Below are 9 crystals of two elements with their basal-plane product of resistivity and mean free path and Drude plasma energy. The values come from calculations with PBE, run in FLEUR.

| crystal | structure | basal-plane product of resistivity and mean free path (×10⁻¹⁶ Ω m²) | Drude plasma energy (eV) |
|---|---|---|---|
| ZnPt | P4/mmm | 12.9 | 7.292 |
| InSn | P4/mmm | 7.0 | 9.858 |
| CoPd | P4/mmm | 6.5 | 6.517 |
| CuPt | P4/mmm | 6.2 | 6.527 |
| NiIr | P4/mmm | 4.7 | 7.141 |
| PdRh | P4/mmm | 4.5 | 7.412 |
| PtIr | P4/mmm | 4.3 | 8.345 |
| RuMo | R-3m | 4.2 | 8.479 |
| CuIr | P4/mmm | 4.1 | 7.283 |

The Drude plasma energy does not follow the basal-plane product of resistivity and mean free path in any clear way. The Drude plasma energy is highest for InSn (9.858 eV) and lowest for CoPd (6.517 eV).